In what follows, 7 films with (001) faces are compared by their minimum direct gap and ionisation energy, all calculated with LDA in PySCF. Before these calculations, the structures were relaxed with another method, PBEsol.

```
crystal      crystal structure                     film  minimum direct gap (eV)  ionisation energy (eV)
PbSe(001)            rock salt                   12.2 Å                     0.82                   4.705
KTlCl2(001)                  –  12 Å, Tl at the surface                     2.91                   5.575
PbTe(001)            rock salt                    9.7 Å                     0.76                   4.833
LiCl(001)            rock salt                   12.8 Å                     5.95                   7.460
RuP4(001)                  P-1                   18.6 Å                     0.43                   5.328
CsCl(001)            rock salt                    6.9 Å                     4.54                   5.890
SnSe(001)            rock salt                    8.9 Å                     0.20                   4.346
```

- Broadly, the ionisation energy and the minimum direct gap move in the same direction: the higher the one, the larger the other, with some exceptions.
- For RuP4(001), the ionisation energy of 5.328 eV exceeds the 4.705 eV of PbSe(001), yet its minimum direct gap is smaller, 0.43 eV against 0.82 eV, contrary to the trend.
- On average, the ionisation energy is 6.308 eV for the 3 crystals that contain chlorine, against 4.803 eV for the rest.
- The ionisation energy ranges from 4.346 eV for SnSe(001) to 7.460 eV for LiCl(001).